Results for crystals that contain sodium: band gap, elastic constant C11 and elastic constant C12

For 6 crystals that contain sodium, the band gap, elastic constant C11 and elastic constant C12 were calculated in GPAW 26.7.0 at the r2SCAN+D3(BJ) level and are listed in the table. Unlike the other columns, the mean atomic mass needs no calculation and follows from the formula.

```
crystal            band gap (eV)  C11 (GPa)  mean atomic mass (u)  C12 (GPa)
NaHgP (P6_3mc)               0.0      100.5                    85       43.8
NaSnP (P6_3mc)               0.9       91.7                    58       21.3
NaF (rock salt)              7.3      129.4                    21       20.7
Na2Ag2TeSe (P4mm)            0.7       72.6                    78       16.0
NaH (rock salt)              4.5       55.7                    12       11.5
KNaTe (P4/nmm)               2.7       36.8                    63        6.8
```

The highest elastic constant C11 in the table belongs to NaF (129.4 GPa), the lowest to KNaTe (36.8 GPa). The elastic constant C12 and the elastic constant C11 tend to rise together: where the elastic constant C12 is higher, the elastic constant C11 is usually higher. An exception appears with NaHgP, whose elastic constant C12 of 43.8 GPa exceeds that of NaF (20.7 GPa). Its elastic constant C11, 100.5 GPa, is nevertheless lower than that of NaF, 129.4 GPa.